Table of crystals that contain indium with maximum zone-centre phonon frequency without LO shift and formation energy

For 11 crystals that contain indium I calculated the maximum zone-centre phonon frequency without LO shift and formation energy with LDA, using SIESTA, and collected the results in the table below.

| crystal | structure | max. phonon at Γ, no LO shift (cm⁻¹) | formation energy (eV/atom) |
|---|---|---|---|
| In4Te2SeS | P3m1 | 242 | −0.40 |
| GaIn3 | Cmmm | 127 | 0.03 |
| GaInBiSb | R3m | 197 | 0.00 |
| InAs | wurtzite | 221 | −0.22 |
| Y2GaInN4 | P2/m | 612 | −1.31 |
| In4Se3S | P3m1 | 272 | −0.54 |
| In3AgAs2Se2 | P-4m2 | 229 | −0.27 |
| ScInN2 | R-3m | 594 | −1.36 |
| YIn3N4 | Cmmm | 573 | −0.73 |
| In4Sb3P | P-43m | 284 | −0.09 |
| InCuTe2 | I-42d | 198 | −0.14 |

The highest formation energy in the table belongs to GaIn3 (0.03 eV/atom). The lowest belongs to ScInN2 (−1.36 eV/atom). On the whole, formation energy and maximum zone-centre phonon frequency without LO shift move in opposite directions here. Where the formation energy is higher, the maximum zone-centre phonon frequency without LO shift is usually lower. Compare In4Sb3P with In3AgAs2Se2. Although In4Sb3P has the higher formation energy, −0.09 eV/atom against −0.27 eV/atom, its maximum zone-centre phonon frequency without LO shift of 284 cm⁻¹ is higher than that of In3AgAs2Se2, 229 cm⁻¹.